### Energy above the bulk, minimum direct gap and ionisation energy of sheets that contain sulfur

For 8 sheets that contain sulfur, the energy above the bulk, minimum direct gap and ionisation energy were calculated with rVV10, using Quantum ESPRESSO, and are listed in the table.

| crystal | form | energy above the bulk (J/m²) | minimum direct gap (eV) | ionisation energy (eV) |
|---|---|---|---|---|
| MoS2 | single layer | 0.5 | 1.6 | 6.1 |
| Ge2SeS | single layer | 0.5 | 1.4 | 4.9 |
| GeS | 4 layers | 0.6 | 1.4 | 5.2 |
| SnS | 3 layers | 0.6 | 1.4 | 4.7 |
| HfS2 | 2 layers | 0.4 | 1.2 | 6.7 |
| PtGeSe2S2 | 2 layers | 0.5 | 1.1 | 5.9 |
| GeSnBi4S8 | single layer | 0.4 | 1.0 | 6.1 |
| PdS2 | 4 layers | 0.6 | 0.9 | 5.1 |

The energy above the bulk does not follow the minimum direct gap in any clear way across this set. The largest minimum direct gap in the table belongs to MoS2, at 1.6 eV, and the smallest to PdS2, at 0.9 eV.